## Phosphorus-doped crystals and their computed change in volume per atom and distance to the site's neighbours

The values of change in volume per atom and distance to the site's neighbours below were calculated, not measured. They cover 8 phosphorus-doped crystals and were obtained with r2SCAN in the unnamed code.

| crystal | crystal structure | defect | change in volume (%) | mean distance to neighbours (Å) |
|---|---|---|---|---|
| MgZnO2 | P3m1 | P-doped, cell of 36 atoms | 4.15 | 2.346 |
| Hf6O | P-31c | P-doped, cell of 42 atoms | 2.16 | 2.461 |
| WMo2Si6 | C222 | P-doped, cell of 36 atoms | 0.09 | 2.615 |
| Si5Pb3 | Pmm2 | P-doped, cell of 32 atoms | 0.78 | 2.499 |
| KMo3Se3 | P6_3/m | P-doped, cell of 28 atoms | -0.32 | 2.532 |
| Si3Ge4 | Imm2 | P-doped, cell of 28 atoms | -0.25 | 2.417 |
| Zr3CN2 | C2/m | P-doped, cell of 24 atoms | 3.47 | 2.462 |
| LiAsSe2 | C2/m | P-doped, cell of 32 atoms | -0.40 | 2.326 |

The distance to the site's neighbours and the change in volume per atom show no clear relation in this table. The mean distance to the site's neighbours is 2.510 Å among the 3 crystals that contain silicon. It is 2.425 Å among the others. P-doped WMo2Si6 has the largest distance to the site's neighbours in the table, at 2.615 Å. P-doped LiAsSe2 has the smallest, at 2.326 Å.